# Calculated formation energy and maximum zone-centre phonon frequency without LO shift of crystals that contain calcium

The table below lists the formation energy and maximum zone-centre phonon frequency without LO shift of 13 crystals that contain calcium, as calculated with PET-OMat-S in UPET. Unlike the other columns, the mean atomic mass is not calculated but obtained from the formula of each crystal.

```
crystal              formation energy (eV/atom)  mean atomic mass (u)  max. phonon at Γ, no LO shift (cm⁻¹)
CaSi2 (CdI2 type)                        −0.364                 32.08                                 433.4
CaCuAs (P6_3/mmc)                        −0.808                 59.52                                 238.5
CaS (rock salt)                          −2.160                 36.07                                 216.8
CaLiGa (P-6m2)                           −0.269                 38.91                                 322.7
CaAl2 (cubic Laves)                      −0.332                 31.35                                 342.3
CaSi2 (P4_132)                           −0.313                 32.08                                 438.8
Ca3Ag3BiP2 (P-6)                         −0.645                 79.42                                 220.6
BaCaMg4Sb4 (P2/m)                        −0.719                 76.17                                 256.1
Ba2CaSi6 (P-3m1)                         −0.334                 53.69                                 417.8
CaTiB4C4 (P4/m)                          −0.240                 17.92                                1370.5
SrCaAsI (Pmm2)                           −1.172                 82.38                                 227.9
Ca2TiMnBi4 (P-4m2)                       −0.313                127.36                                 200.6
Ca3PCl3 (Pm-3m)                          −2.136                 36.79                                 261.7
```

The maximum zone-centre phonon frequency without LO shift and the mean atomic mass tend to move in opposite directions: where the maximum zone-centre phonon frequency without LO shift is higher, the mean atomic mass is mostly lower. One exception is BaCaMg4Sb4. Its maximum zone-centre phonon frequency without LO shift of 256.1 cm⁻¹ exceeds the 216.8 cm⁻¹ of CaS, while its mean atomic mass, at 76.17 u, is higher than that of CaS, at 36.07 u. A second exception is found in Ba2CaSi6 and Ca3PCl3: Ba2CaSi6 has the higher maximum zone-centre phonon frequency without LO shift (417.8 cm⁻¹ against 261.7 cm⁻¹), yet its mean atomic mass of 53.69 u is higher than that of Ca3PCl3, which is 36.79 u. Of the crystals in the table, CaTiB4C4 has the highest maximum zone-centre phonon frequency without LO shift, at 1370.5 cm⁻¹, and Ca2TiMnBi4 the lowest, at 200.6 cm⁻¹.